**Computed values of band gap, ionisation energy and electron affinity for films with (11-20) faces**

The band gap, ionisation energy and electron affinity of 12 films with (11-20) faces were obtained from HSE06@PBE calculations run in GPAW, and the results are tabulated here. Before these calculations, all structures had been relaxed with r2SCAN.

```
crystal            crystal structure    film  band gap (eV)  ionisation energy (eV)  electron affinity (eV)
BaCd2P2(11-20)                 P-3m1   8.9 Å            1.3                   4.215                     2.9
GaBP2(11-20)                     R3m   7.1 Å            1.5                   5.783                     4.3
GaAlAs2(11-20)                   R3m   8.1 Å            1.7                   5.523                     3.8
Cs2O(11-20)                     R-3m   8.3 Å            2.0                   3.184                     1.2
MgHgTeSe(11-20)                  R3m   6.7 Å            2.2                   5.782                     3.6
AlAs(11-20)                 wurtzite  10.0 Å            2.3                   5.846                     3.6
MgCdTe2(11-20)                  P3m1   6.9 Å            2.9                   6.072                     3.2
Mg3HgSe2S2(11-20)               P3m1   8.3 Å            3.0                   6.649                     3.7
CdZnS2(11-20)                    R3m   5.9 Å            3.0                   6.679                     3.7
CsLuS2(11-20)                   R-3m   7.9 Å            3.4                   4.924                     1.5
RbYS2(11-20)                    R-3m   8.2 Å            3.6                   5.189                     1.6
LaLuO3(11-20)                   P3m1   5.6 Å            4.0                   5.328                     1.3
```

Crystals with a higher ionisation energy mostly had a larger electron affinity as well. The tendency did not hold for MgCdTe2(11-20) and GaAlAs2(11-20). MgCdTe2(11-20) had an ionisation energy of 6.072 eV and an electron affinity of 3.2 eV, while GaAlAs2(11-20) had 5.523 eV and 3.8 eV, so the higher ionisation energy came with the smaller electron affinity. Another exception concerned LaLuO3(11-20) and BaCd2P2(11-20). Although LaLuO3(11-20) had the higher ionisation energy, at 5.328 eV against 4.215 eV, its electron affinity was smaller, at 1.3 eV against 2.9 eV for BaCd2P2(11-20). The largest electron affinity in the table, 4.3 eV, was found for GaBP2(11-20). The smallest, 1.2 eV, was found for Cs2O(11-20).